Each row is one of 9 crystals that contain oxygen, with its band gap and volume per atom as calculated with r2SCAN in the unnamed code.

| crystal | structure | band gap (eV) | volume per atom (Å³) |
|---|---|---|---|
| ZnGeO3 | Pnma | 2.8 | 9.26 |
| TaNbP2O8 | Immm | 0.0 | 9.48 |
| NaHO | P2_1/m | 3.7 | 10.47 |
| VWO4 | Pmn2_1 | 0.0 | 11.46 |
| ZrHfTa2O8 | Pmmm | 0.0 | 12.26 |
| Y2Hf2O7 | Fd-3m | 3.8 | 12.99 |
| Li3InO2 | Cmme | 0.0 | 14.01 |
| ZrGeO3 | P4mm | 1.7 | 14.04 |
| Ba3Zr2PbO9 | P-3m1 | 3.4 | 15.13 |

There is no obvious connection in this table between the band gap of a crystal and its volume per atom.